### Crystals with the fcc structure: Drude plasma energy, product of resistivity and mean free path and shear modulus

With PBE in Quantum ESPRESSO, we calculate the Drude plasma energy, product of resistivity and mean free path and shear modulus of 11 crystals with the fcc structure and list them below.

```
crystal,Drude plasma energy (eV),resistivity × mean free path (×10⁻¹⁶ Ω m²),shear modulus (GPa)
Ir,10.42,3.7,222.2
Rh,9.85,3.3,154.5
Tc,10.34,3.5,140.4
Fe,7.69,3.5,139.6
Ti,5.72,5.5,36.9
Ag,8.96,8.7,28.1
Y,4.14,10.7,22.6
La,5.24,8.0,15.3
Pb,8.93,8.5,10.3
Sn,10.49,6.8,5.8
Li,6.65,9.4,5.6
```

On the whole, the crystals with the higher shear modulus have the smaller product of resistivity and mean free path. Ag and Sn break the tendency. The shear modulus is higher for Ag (28.1 GPa, against 5.8 GPa), while the product of resistivity and mean free path is larger for Ag (8.7 ×10⁻¹⁶ Ω m², against 6.8 ×10⁻¹⁶ Ω m²). Of all entries, Ir shows the highest shear modulus (222.2 GPa), while Li shows the lowest shear modulus (5.6 GPa).